# Mean nearest-neighbour distance, bulk modulus, maximum zone-centre phonon frequency without LO shift and minimum optical phonon frequency across a set of crystals of three elements

What follows is a table of 10 crystals of three elements together with their mean nearest-neighbour distance, bulk modulus, maximum zone-centre phonon frequency without LO shift and minimum optical phonon frequency. The values are not measured but calculated, using PET-MAD-S 1.6 as implemented in UPET.

| crystal | structure | mean nearest-neighbour distance (Å) | bulk modulus (GPa) | max. phonon at Γ, no LO shift (cm⁻¹) | min. optical phonon at Γ (cm⁻¹) |
|---|---|---|---|---|---|
| NbV2Si6 | C2/m | 2.5558 | 166.6 | 414.5 | 173.1 |
| BaMoO3 | cubic perovskite | 2.1874 | 166.0 | 514.4 | 144.9 |
| Ru4Si3Ge | R3 | 2.3908 | 158.5 | 399.6 | 125.2 |
| TiNbSi4 | F222 | 2.5391 | 147.3 | 410.2 | 199.9 |
| HfRuTe | half-Heusler | 2.7145 | 142.9 | 198.5 | 162.1 |
| CuAu2Sn | P2_1/m | 2.7130 | 93.0 | 175.2 | 41.9 |
| LuAlIn2 | P4/mmm | 3.1043 | 64.9 | 204.4 | 90.5 |
| In3AsP2 | C222 | 2.5732 | 61.5 | 315.6 | 57.3 |
| In5Sb4As | R3m | 2.7694 | 45.8 | 210.2 | 27.0 |
| TiSnO3 | P2_1/m | 1.8876 | 34.7 | 764.2 | 53.9 |

The maximum zone-centre phonon frequency without LO shift and the mean nearest-neighbour distance tend to run in opposite directions: where the maximum zone-centre phonon frequency without LO shift is higher, the mean nearest-neighbour distance is mostly smaller. The tendency does not hold everywhere. Compared with Ru4Si3Ge, NbV2Si6 has the higher maximum zone-centre phonon frequency without LO shift (414.5 cm⁻¹ against 399.6 cm⁻¹) but a mean nearest-neighbour distance that is larger, 2.5558 Å against 2.3908 Å. The mean nearest-neighbour distances range from 1.8876 Å for TiSnO3 up to 3.1043 Å for LuAlIn2.